Calculated values of formation energy, volume per atom and band gap are given below for 16 crystals of space group Ima2. All were obtained with PBE using the unnamed code.

| crystal | formation energy (eV/atom) | volume per atom (Å³) | band gap (eV) |
|---|---|---|---|
| Ca2Sc2O5 | −3.211 | 13.87 | 3.654 |
| Ca2Ga2O5 | −2.362 | 12.50 | 2.182 |
| Ca2In2O5 | −2.107 | 14.62 | 1.020 |
| K2NaAlAsP | −0.575 | 26.91 | 1.243 |
| K2MnPI | −0.572 | 34.49 | 0.344 |
| GaAlP2 | −0.533 | 20.89 | 1.594 |
| AlInAs2 | −0.344 | 26.34 | 0.465 |
| Ga2SbP | −0.220 | 25.23 | 0.000 |
| BaLi2Si4 | −0.216 | 23.26 | 0.894 |
| BaNa2Si4 | −0.179 | 26.34 | 1.044 |
| K2BaSi4 | −0.173 | 30.87 | 1.171 |
| FeSiGe | −0.141 | 13.33 | 0.000 |
| Cs2BaSi4 | −0.120 | 36.01 | 1.175 |
| AlIn3P2N2 | −0.116 | 19.45 | 0.000 |
| SiGe5Sn2 | 0.076 | 26.43 | 0.000 |
| MoSiC2 | 0.313 | 11.77 | 0.000 |

The mean band gap amounts to 2.285 eV among the 3 crystals that contain calcium and to 0.610 eV among the rest. Where the formation energy is higher, the band gap is, as a rule, smaller. Against this trend, the band gap of Cs2BaSi4 (1.175 eV) is larger than that of K2MnPI (0.344 eV), even though the formation energy of Cs2BaSi4 (−0.120 eV/atom) is higher than that of K2MnPI (−0.572 eV/atom).